The table lists the distance to the site's neighbours and maximum gap near the Fermi level of 7 chlorine-doped crystals, calculated with PBE in VASP.

```
crystal    crystal structure                             defect  mean distance to neighbours (Å)  max. gap near the Fermi level (eV)
BiSbTe2Se                  –  Cl-doped, sheet, cell of 20 atoms                             3.16                               0.494
BiSbTe3                    –  Cl-doped, sheet, cell of 20 atoms                             2.99                               0.521
ZnCdTeSe                 R3m         Cl-doped, cell of 28 atoms                             2.79                               0.535
HfSi2SnO8               Cmm2         Cl-doped, cell of 24 atoms                             2.47                               0.991
HfS2                       –  Cl-doped, sheet, cell of 36 atoms                             2.71                               1.335
MgZnO2                  P3m1         Cl-doped, cell of 36 atoms                             2.42                               1.548
MgI2                       –  Cl-doped, sheet, cell of 36 atoms                             2.59                               3.625
```

A larger distance to the site's neighbours tended to go with a smaller maximum gap near the Fermi level. This did not hold for Cl-doped HfS2 and Cl-doped HfSi2SnO8. Cl-doped HfS2 had a larger distance to the site's neighbours (2.71 Å, against 2.47 Å for Cl-doped HfSi2SnO8), and yet its maximum gap near the Fermi level was larger: 1.335 eV against 0.991 eV.